**Computed values of net spin moment per atom, lattice parameter a and degree of spin polarisation near the Fermi level across crystals with the fluorite structure**

This section reports calculated net spin moment per atom, lattice parameter a and degree of spin polarisation near the Fermi level for 10 crystals with the fluorite structure. All values were obtained with PBEsol as implemented in VASP.

| crystal | net moment per atom (μB) | a (Å) | degree of spin polarisation (%) |
|---|---|---|---|
| MnAl2 | 0.90 | 5.845 | 37.37 |
| NiPt2 | 0.54 | 5.677 | 31.65 |
| CrSi2 | 0.79 | 5.597 | 13.80 |
| CoRu2 | 0.51 | 5.525 | 14.23 |
| SmH2 | 1.96 | 5.442 | 95.77 |
| CoCu2 | 0.53 | 5.421 | 77.77 |
| PrO2 | 0.33 | 5.357 | 100.00 |
| CoNi2 | 1.05 | 5.289 | 78.49 |
| TbH2 | 1.97 | 5.180 | 92.81 |
| VO2 | 0.33 | 4.697 | 100.00 |

In general, the degree of spin polarisation near the Fermi level is lower where the lattice parameter a is larger, with some exceptions. One departure from the trend concerns MnAl2 and CrSi2. With a lattice parameter a of 5.845 Å, MnAl2 lies above CrSi2 at 5.597 Å, but its degree of spin polarisation near the Fermi level, 37.37 %, is higher than that of CrSi2, 13.80 %.